Using VASP 6.6.1 at the LDA level, we obtain the Fermi velocities of 7 crystals of space group F-43m, listed in the table. Before these calculations, we relax the crystal structures with PBEsol. The column for the mean atomic mass follows from each formula and needs no calculation.

| crystal | mean Fermi velocity (×10⁵ m/s) | mean atomic mass (u) |
|---|---|---|
| CdAu2Sn | 11.6 | 156.3 |
| CdAg2Sn | 9.8 | 111.7 |
| Zn2CdSn | 10.7 | 90.5 |
| LiTiFePt | 2.9 | 76.4 |
| Mg2CdSn | 9.2 | 69.9 |
| AlCoNiRu | 1.8 | 61.4 |
| BeFeCoSi | 3.7 | 38.0 |

The table shows a tendency for the Fermi velocity to increase with the mean atomic mass. A comparison of CdAg2Sn and Zn2CdSn runs against this tendency. CdAg2Sn has the higher mean atomic mass of the two (111.7 u against 90.5 u), while its Fermi velocity (9.8 ×10⁵ m/s) is lower than that of Zn2CdSn (10.7 ×10⁵ m/s). Among the crystals, CdAu2Sn reaches the highest Fermi velocity with 11.6 ×10⁵ m/s, while AlCoNiRu shows the lowest Fermi velocity with 1.8 ×10⁵ m/s.